# Table of effective hole mass and electron affinity for single layers

The following table gives the effective hole mass and electron affinity of 7 single layers. The values are results of r2SCAN+D3(BJ) calculations carried out in VASP. Geometries were taken from a prior relaxation with PBE+D3(BJ).

```
crystal       hole mass (mₑ)  electron affinity (eV)
Sb2Te3                   0.2                     4.1
As2Te3                   0.3                     4.1
Bi2Se3                   0.7                     4.9
InTe                     2.8                     3.7
SnS2                     0.5                     5.2
PbO                      0.6                     2.1
Bi2Sb4Te3Se6             1.1                     4.6
```

The effective hole mass ranges from 0.2 mₑ for Sb2Te3 to 2.8 mₑ for InTe. The electron affinity and the effective hole mass show no evident connection here.